The values below are calculated, not measured. They give the maximum atomic spin moment and gap between filled and empty levels of 6 hydrogen interstitials, from revPBE runs in SIESTA. The structures used here come from an earlier relaxation with PBEsol.

| crystal | crystal structure | defect | max. spin moment of an atom (μB) | gap between filled and empty levels (eV) |
|---|---|---|---|---|
| ZrHfPb2O6 | R3m | H interstitial, cell of 31 atoms | 0.317 | 0.248 |
| V3Ga3N8 | Pm | H interstitial, cell of 29 atoms | 0.497 | 0.000 |
| SiO2 | P4_12_12 | H interstitial, cell of 25 atoms | 0.891 | 4.081 |
| LaYH2O4 | Pm | H interstitial, cell of 33 atoms | 0.379 | 1.087 |
| SrTiO3 | cubic perovskite | H interstitial, cell of 41 atoms | 0.413 | 0.469 |
| ZnS | P4_2/mnm | H interstitial, cell of 33 atoms | 0.381 | 0.580 |

The gap between filled and empty levels ranges from 0.000 eV for the H interstitial in V3Ga3N8 to 4.081 eV for the H interstitial in SiO2. We see no clear link between the maximum atomic spin moment and the gap between filled and empty levels in these data.